The table lists lattice parameter a and density for 14 crystals with the rutile structure. All values were calculated with PBE in VASP 6.6.1.

```
crystal   a (Å)  density (g/cm³)
FeBr2    6.3078            4.704
PbCl2    6.8116            4.463
RuSe2    5.6593            6.953
GeS2     6.0130            3.628
MgCl2    6.0090            2.348
SnO2     4.8320            6.611
WO2      5.0053           10.554
SrCl2    6.7631            2.557
Zr2N     5.4230            6.710
FeCl2    5.9389            3.344
OsO2     4.5237           11.216
Hf2C     5.4217           12.426
CaCl2    6.4575            2.106
CoF2     4.7091            4.486
```

Sorting by the density roughly sorts the crystals by the lattice parameter a in reverse. The tendency does not hold for PbCl2 and MgCl2. PbCl2 has a higher density (4.463 g/cm³ vs. 2.348 g/cm³). Its lattice parameter a is nonetheless larger (6.8116 Å vs. 6.0090 Å). RuSe2 and CoF2 are another exception. RuSe2 has the higher density, at 6.953 g/cm³ against 4.486 g/cm³. Yet its lattice parameter a is larger, at 5.6593 Å against 4.7091 Å. Of all entries, PbCl2 has the largest lattice parameter a (6.8116 Å). OsO2 has the smallest (4.5237 Å). A similar density does not mean a similar lattice parameter a. PbCl2 and CoF2 have 4.463 g/cm³ and 4.486 g/cm³, but 6.8116 Å and 4.7091 Å. In the series MgCl2 6.0090 Å, CaCl2 6.4575 Å, SrCl2 6.7631 Å, one element moves down a group. The lattice parameter a rises at each step.